I ran PBEsol calculations in FLEUR MaX-R8.1 for 18 crystals that contain titanium. The table gives their density of states near the Fermi level and Fermi velocity. The crystal structures had been relaxed beforehand with PBE, a different method from the one used here. Mean atomic mass needs no calculation here. The formula alone gives it.

```
crystal	DOS within 0.2 eV of the Fermi level (states/eV per atom)	mean Fermi velocity (×10⁵ m/s)	mean atomic mass (u)
TiW (CsCl type)	1.683	4.44	115.85
TiTaAg2 (P2/m)	0.834	3.84	111.14
TiCo2Bi (Heusler)	1.336	1.41	93.68
TiTe (NiAs type)	0.725	2.06	87.73
TiMnSb2 (P-3m1)	0.759	3.33	86.58
TiTaSi2 (Pmm2)	0.569	4.84	71.25
ZrTi (CsCl type)	2.188	3.04	69.55
TiNbCo2 (Pmm2)	0.960	2.55	64.66
TiWCN (Pmm2)	0.645	2.51	64.43
HfTiBN (R3m)	0.220	4.17	62.79
TiNbSiGe (Pmmm)	0.609	4.61	60.37
Ti2SiGe (P2/m)	0.601	3.35	49.11
ZrTiN2 (R-3m)	0.405	6.59	41.78
TiAl2Co (Heusler)	0.994	1.86	40.19
TiVSi2 (Pmmm)	0.701	3.67	38.74
TiSi (I-4m2)	0.411	4.02	37.98
TiN (rock salt)	0.419	7.12	30.94
TiC (rock salt)	0.152	5.62	29.94
```

Density of states near the Fermi level and Fermi velocity mostly move in opposite directions. Where the density of states near the Fermi level is higher, the Fermi velocity is usually lower. TiW and TiWCN go against this. TiW has the higher density of states near the Fermi level, 1.683 states/eV per atom against 0.645 states/eV per atom. Yet its Fermi velocity is higher, 4.44 ×10⁵ m/s against 2.51 ×10⁵ m/s. Averaged over the 3 crystals that contain cobalt, the Fermi velocity is 1.94 ×10⁵ m/s. For the rest it is 4.21 ×10⁵ m/s.